The table below lists the work function and density of states near the Fermi level of 9 films that contain nitrogen. All values were calculated with WC in SIESTA 5.4.2. The crystal structures had been relaxed beforehand with PBE.

```
crystal        crystal structure   film  work function (eV)  DOS within 0.2 eV of the Fermi level (states/eV per atom)
VWN2(10-10)                P-3m1  4.9 Å               4.604                                                       0.62
TaN(11-20)               WC type  8.9 Å               4.206                                                       0.52
NbVN2(11-20)                P3m1  4.7 Å               3.468                                                       0.49
TiN(110)               rock salt  9.0 Å               2.932                                                       0.39
ZrN(10-10)             NiAs type  8.3 Å               2.621                                                       0.36
Ti3CN2(001)                 Immm  4.5 Å               2.926                                                       0.32
Hf2TiCN2(010)               Imm2  9.0 Å               2.722                                                       0.26
Zr2HfCN2(010)               Immm  9.2 Å               2.400                                                       0.23
ZrHf2CN2(010)               Imm2  9.2 Å               2.407                                                       0.23
```

On the whole, the work function increased with the density of states near the Fermi level, so that crystals with a higher density of states near the Fermi level mostly had a larger work function. An exception to this tendency was ZrN(10-10): its density of states near the Fermi level was higher than that of Ti3CN2(001) (0.36 states/eV per atom against 0.32 states/eV per atom), yet its work function was smaller (2.621 eV against 2.926 eV). Separating the 4 crystals that contain carbon from the others gave a mean density of states near the Fermi level of 0.26 states/eV per atom for the former and 0.48 states/eV per atom for the latter.